Band gaps of crystals that contain oxygen

Below are 7 crystals that contain oxygen with their band gaps. The values come from AM05 calculations run in Quantum ESPRESSO 7.5. Relaxation of the structures was done earlier, using r2SCAN. The mean atomic mass comes from the formula alone, not from the calculations.

| crystal | structure | band gap (eV) | mean atomic mass (u) |
|---|---|---|---|
| CsAuO | Cmcm | 1.672 | 115.3 |
| Ir2RuWO8 | Cmm2 | 0.000 | 66.4 |
| BaSrO2 | P-6m2 | 2.711 | 64.2 |
| HfAl2PbO6 | I-42m | 2.440 | 53.6 |
| LaMgScO4 | I4mm | 2.752 | 38.9 |
| BaNi4O8 | R-3m | 0.000 | 38.5 |
| AgCNO | R3m | 1.877 | 37.5 |

With 38.9 u and 38.5 u, LaMgScO4 and BaNi4O8 have almost equal mean atomic masses. Their band gaps, 2.752 eV and 0.000 eV, are clearly apart. Between the mean atomic mass and the band gap, this table shows no clear connection.

Band gaps from AM05 usually fall short of measured values.